Films with (11-20) faces, calculated net spin moment per atom and work function

The net spin moment per atom and work function shown here for 8 films with (11-20) faces are calculated values. SIESTA was used, with WC as the method. Prior to these calculations, the structures were relaxed with PBEsol.

```
crystal         crystal structure   film  net moment per atom (μB)  work function (eV)
CrCdSe2(11-20)                R3m  8.3 Å                      1.00               4.937
CrCuS2(11-20)                 R3m  3.5 Å                      0.75               4.861
FePt(11-20)                  R-3m  8.1 Å                      1.68               4.635
CrPtTe2(11-20)              P-3m1  4.2 Å                      0.61               4.477
CoCu(11-20)               WC type  7.4 Å                      0.81               4.332
Mn2BiAs(11-20)              P-6m2  5.7 Å                      1.66               4.219
CoAg(11-20)               WC type  5.3 Å                      0.88               4.178
MnZnO2(11-20)               P-6m2  7.1 Å                      1.23               3.189
```

The net spin moment per atom of FePt(11-20), 1.68 μB, is the largest value in the table. At the other end, 0.61 μB is obtained for CrPtTe2(11-20). In this table, work function and net spin moment per atom do not appear to be related in any clear way. The work function of Mn2BiAs(11-20), 4.219 eV, is close to that of CoAg(11-20), 4.178 eV. The net spin moment per atom, however, is 1.66 μB for Mn2BiAs(11-20) and 0.88 μB for CoAg(11-20).